# Calculated values of change in volume per atom, substitution energy and distance to the site's neighbours for point defects in crystals that contain caesium

The following table gives calculated values of the change in volume per atom, substitution energy and distance to the site's neighbours for 9 point defects in crystals that contain caesium. All calculations were carried out with PBE in the unnamed plane-wave code.

```
crystal      crystal structure                                                               defect  change in volume (%)  substitution energy (eV)  mean distance to neighbours (Å)
Cs2SnCl6                 Fm-3m                                           Al-doped, cell of 36 atoms                 −1.21                      −0.2                             2.34
Cs3La3Si2I4                 Cc                                           Ba-doped, cell of 24 atoms                  3.02                      −0.1                             3.28
Cs3Sb2Br9                P-3m1                                           Pb-doped, cell of 28 atoms                  0.33                       0.2                             2.97
Cs2BrCl                   R-3m                                            S-doped, cell of 28 atoms                 −0.42                       3.1                             3.63
CsCaCl3                   Cmmm  Lu-doped, −1.5% biaxial strain in the (110) plane, cell of 30 atoms                 −0.51                       2.6                             2.63
CsFeS2                    Immm                                            P-doped, cell of 32 atoms                 −0.29                       1.6                             2.14
Cs3AlF6                  Fm-3m                                            H-doped, cell of 40 atoms                 −0.07                       4.9                             1.74
Cs2RbF3                   Fmmm  Se-doped, −1.2% biaxial strain in the (110) plane, cell of 30 atoms                  3.39                       5.0                             3.31
CsPH2O4                 P2_1/m                                           Si-doped, cell of 32 atoms                  4.97                       0.7                             1.64
```

Between the substitution energy and the change in volume per atom, no clear relation could be made out for these crystals. Splitting the table into the 3 crystals that contain chlorine and the rest gave mean values of the change in volume per atom of −0.71 % and 1.89 %, respectively.

All defects were treated as neutral. Their energies were given for atoms exchanged with the pure elements.